### Calculated minimum direct gap, mean nearest-neighbour distance and density of crystals that contain nitrogen

Below are calculated values of the minimum direct gap, mean nearest-neighbour distance and density for 15 crystals that contain nitrogen. The method is HSE06, and the program is VASP 6.6.1.

| crystal | minimum direct gap (eV) | mean nearest-neighbour distance (Å) | density (g/cm³) |
|---|---|---|---|
| Al2PN (P3m1) | 0.3 | 2.02 | 2.757 |
| Sc3GaN4 (Cmmm) | 1.6 | 2.19 | 4.953 |
| LuYN2 (P-3m1) | 1.6 | 2.41 | 8.635 |
| MgScNO (P4/mmm) | 2.0 | 2.18 | 3.905 |
| Mg3AsN (Pm-3m) | 2.3 | 2.27 | 3.632 |
| CaHfN2 (P4/nmm) | 2.9 | 2.11 | 6.557 |
| MgZrN2 (R-3m) | 3.2 | 2.23 | 5.247 |
| Zn2InPN4 (I-4) | 3.3 | 1.81 | 5.974 |
| Al3InN4 (Pmm2) | 3.3 | 1.92 | 4.550 |
| CuPN2 (I-42d) | 3.8 | 1.76 | 5.315 |
| Al6AsN5 (P31m) | 4.0 | 1.93 | 3.582 |
| HfSi5N8 (I-4) | 4.8 | 1.75 | 4.925 |
| ScB3N4 (P-43m) | 4.8 | 1.69 | 3.576 |
| NaN3 (R-3m) | 5.9 | 1.51 | 1.815 |
| SiN2 (Pa-3) | 7.5 | 1.60 | 4.317 |

At the top of the range in minimum direct gap stands SiN2, with 7.5 eV. At the bottom stands Al2PN, with 0.3 eV. As a tendency, the mean nearest-neighbour distance is smaller in crystals whose minimum direct gap is larger. This does not hold for every pair. Compare Mg3AsN with Al2PN. The minimum direct gap is larger for Mg3AsN (2.3 eV) than for Al2PN (0.3 eV). Still, the mean nearest-neighbour distance of Mg3AsN is larger, at 2.27 Å against 2.02 Å.